# Maximum gap near the Fermi level, maximum shift of a host atom and outward shift of the neighbours for point defects in crystals that contain gallium

The table lists the maximum gap near the Fermi level, maximum shift of a host atom and outward shift of the neighbours of 10 point defects in crystals that contain gallium, calculated with r2SCAN in VASP.

```
crystal       crystal structure                                                      defect  max. gap near the Fermi level (eV)  max. shift of a host atom (Å)  mean outward shift of neighbours (Å)
Ga2Te5                     I4/m                  Te vacancy (3-fold site), cell of 27 atoms                                 0.9                           0.42                                 -0.33
Sc3Al4GaN8                   Cm                   N vacancy (site 4 of 8), cell of 31 atoms                                 0.8                           0.09                                 -0.03
GaPbBO4                    Pnma                                Ga vacancy, cell of 27 atoms                                 2.8                           0.42                                  0.09
Al3Ga2In2Sb7                R3m           Ga-on-In antisite (site 1 of 2), cell of 42 atoms                                 0.4                           0.16                                 -0.13
Al2Ga2InN5                  R3m                  N vacancy (next to 4 Al), cell of 29 atoms                                 1.6                           0.11                                  0.07
GaInP2                     P3m1  In-on-P antisite (next to 3 Ga and 1 In), cell of 36 atoms                                 0.5                           0.20                                  0.18
AlGaB4N6                     Pm                   B vacancy (site 3 of 4), cell of 23 atoms                                 1.6                           0.27                                  0.17
Al2GaInO6                    R3           Ga-on-Al antisite (site 2 of 2), cell of 40 atoms                                 3.9                           0.07                                  0.05
Al2Ga3InP6                 Pmm2            Ga-on-P antisite (site 1 of 6), cell of 24 atoms                                 0.3                           0.16                                  0.09
Ga5As4P                     R3m                  Ga vacancy (site 2 of 5), cell of 29 atoms                                 0.8                           0.24                                 -0.23
```

The Ga-on-Al antisite in Al2GaInO6 has the largest maximum gap near the Fermi level in the table (3.9 eV), the Ga-on-P antisite in Al2Ga3InP6 the smallest maximum gap near the Fermi level (0.3 eV). No clear link between maximum shift of a host atom and maximum gap near the Fermi level appears here. Crystals that contain phosphorus (3 in the table) average 0.5 eV in maximum gap near the Fermi level, the remaining ones 1.7 eV.